Crystals that contain hafnium: bulk modulus, shear modulus and formation energy

Calculations with PET-OMat-S in UPET gave bulk modulus, shear modulus and formation energy for 9 crystals that contain hafnium, as tabulated below.

| crystal | structure | bulk modulus (GPa) | shear modulus (GPa) | formation energy (eV/atom) |
|---|---|---|---|---|
| Hf3Mn | P4/mmm | 113.21 | 40.02 | -0.05 |
| HfVSi8C10 | Cm | 192.83 | 114.66 | -0.12 |
| Hf6Ga2W | P-62m | 113.60 | 37.79 | -0.19 |
| Hf3Ni4 | R-3 | 157.11 | 42.58 | -0.50 |
| HfTa3Al2C2 | P3m1 | 172.75 | 109.20 | -0.60 |
| Cs2BaHfS4 | P-3m1 | 24.49 | 12.03 | -1.29 |
| HfNbN2 | P-3m1 | 287.06 | 152.37 | -1.41 |
| HfTi2CN2 | P3m1 | 251.98 | 163.40 | -1.50 |
| ZrHf3Ti2N6 | C2/m | 247.62 | 141.61 | -1.78 |

The highest bulk modulus in the table belongs to HfNbN2 at 287.06 GPa, the lowest to Cs2BaHfS4 at 24.49 GPa. The table shows a tendency for shear modulus to be higher where bulk modulus is higher. An exception: Hf6Ga2W has a bulk modulus of 113.60 GPa against 113.21 GPa for Hf3Mn, so the higher value, but a shear modulus of 37.79 GPa against 40.02 GPa, which is lower. The 3 crystals that contain nitrogen have a mean bulk modulus of 262.22 GPa. The others average 129.00 GPa.

Calculations like these say nothing about whether every crystal here can be made, and some are known only on paper.